### Calculated distance to the site's neighbours and change in volume per atom for point defects in crystals that contain tellurium

For each of 11 point defects in crystals that contain tellurium, the following table gives the distance to the site's neighbours and change in volume per atom as calculated with PBEsol in VASP.

| crystal | crystal structure | defect | mean distance to neighbours (Å) | change in volume (%) |
|---|---|---|---|---|
| Ag2Te | P2_1/c | 12.5% Pb | 3.1898 | 6.780 |
| CrTe | NiAs type | 16.7% I | 2.8645 | 3.439 |
| RuTeSe | Pmn2_1 | Bi-doped, cell of 24 atoms | 2.6973 | 2.123 |
| PdTeSe | P3m1 | 25% I | 2.6992 | 1.578 |
| Mg2Zn2Te3Se | Pm | Sb-doped, +2% biaxial strain in the (001) plane, cell of 32 atoms | 2.7170 | 0.359 |
| Cd2TeSe | P3m1 | Bi-doped, cell of 36 atoms | 2.8239 | 0.299 |
| Zn6Te5Se | P3m1 | 20% Sb | 2.6351 | −0.649 |
| PbTe | rock salt | Al-doped, cell of 32 atoms | 3.0005 | −1.590 |
| Pb3TeSeS | P3m1 | Ga-doped, cell of 24 atoms | 2.8456 | −2.033 |
| Pb3TeSe2 | P-3m1 | 16.7% Ga, −1.5% biaxial strain in the (0001) plane | 2.9372 | −3.038 |
| In2TeC | R3m | 12.5% Zn | 2.1459 | −3.158 |

For these entries, knowing the distance to the site's neighbours does not allow the change in volume per atom to be judged in any clear way.